Computed values of distance to the site's neighbours, maximum gap near the Fermi level and change in volume per atom for arsenic-doped crystals

Unnamed-code calculations with PBE provided the distance to the site's neighbours, maximum gap near the Fermi level and change in volume per atom of the 7 arsenic-doped crystals in the table.

```
crystal,crystal structure,defect,mean distance to neighbours (Å),max. gap near the Fermi level (eV),change in volume (%)
Al2S3,P6_1,"As-doped, cell of 30 atoms",2.53,1.401,1.5
Zn2SeS,P3m1,"As-doped, +1% biaxial strain in the (0001) plane, cell of 36 atoms",2.42,1.319,0.5
Cd6Te2SeS3,P31m,"As-doped, cell of 36 atoms",2.61,0.377,0.4
Si3Ge2,C2/m,"As-doped, cell of 40 atoms",2.50,0.509,0.3
Cs3TeF,Pm-3m,"As-doped, cell of 35 atoms",4.16,1.264,-0.3
Pb3TeS2,P-3m1,"As-doped, cell of 24 atoms",3.05,0.303,-2.4
HgTe,P3_221,"As-doped, cell of 24 atoms",2.57,0.414,-3.8
```

A larger change in volume per atom tends to accompany a larger maximum gap near the Fermi level, though not in every case. As-doped Cd6Te2SeS3 departs from this tendency: its change in volume per atom is larger than that of As-doped Cs3TeF (0.4 % against -0.3 %), yet its maximum gap near the Fermi level is smaller (0.377 eV against 1.264 eV).